For 8 crystals that contain sulfur, MACE 0.3.16 calculations at the MACE-MPA-0 level give the Young's modulus and Poisson's ratio shown below.

| crystal | Young's modulus (GPa) | Poisson's ratio |
|---|---|---|
| Cd2SeS (P-4m2) | 37 | 0.363 |
| CuInS2 (Aem2) | 56 | 0.342 |
| Mg3Se2S (Cmc2_1) | 46 | 0.341 |
| TaS (I4_1md) | 306 | 0.307 |
| TaAu3Te2S2 (Cmm2) | 25 | 0.291 |
| Rb4VS4 (P-43m) | 11 | 0.290 |
| GdS (rock salt) | 116 | 0.254 |
| ReMo3Sb2S4 (Pm) | 125 | 0.238 |

The highest Poisson's ratio belongs to Cd2SeS (0.363), the lowest to ReMo3Sb2S4 (0.238). No clear link between Young's modulus and Poisson's ratio appears here.